**Substitution energy and distance to the site's neighbours of point defects in crystals that contain silicon**

The table lists substitution energy and distance to the site's neighbours for 10 point defects in crystals that contain silicon. All values were calculated with SevenNet-0 in SevenNet.

| crystal | crystal structure | defect | substitution energy (eV) | mean distance to neighbours (Å) |
|---|---|---|---|---|
| Zr3TiPt4Si4 | Pm | Ni-doped, cell of 24 atoms | 0.6 | 2.785 |
| Si6GeSn | P-42m | In-doped, cell of 32 atoms | 0.4 | 2.576 |
| UOs2Si2 | I4/mmm | As-doped, cell of 40 atoms | 0.8 | 2.541 |
| CoSi2 | fluorite | Fe-doped, cell of 48 atoms | -0.1 | 2.495 |
| CoNi3Si8 | Pm-3m | Fe-doped, cell of 48 atoms | -0.3 | 2.320 |
| ZrHfSi2O8 | I-4m2 | Nb-doped, cell of 48 atoms | 3.6 | 2.173 |
| Si4Ge3C | P-43m | Mg-doped, cell of 32 atoms | 0.1 | 2.123 |
| SiC5 | P3m1 | As-doped, +0.75% biaxial strain in the (0001) plane, cell of 54 atoms | 1.7 | 1.916 |
| SrGaSiH | P3m1 | Ge-doped, cell of 36 atoms | 0.3 | 1.790 |
| Si3N4 | Fd-3m | B-doped, cell of 28 atoms | 2.6 | 1.732 |

The highest substitution energy is that of Nb-doped ZrHfSi2O8, at 3.6 eV. The lowest substitution energy is that of Fe-doped CoNi3Si8, at -0.3 eV. Sorting by substitution energy does not put the distance to the site's neighbours in any clear order.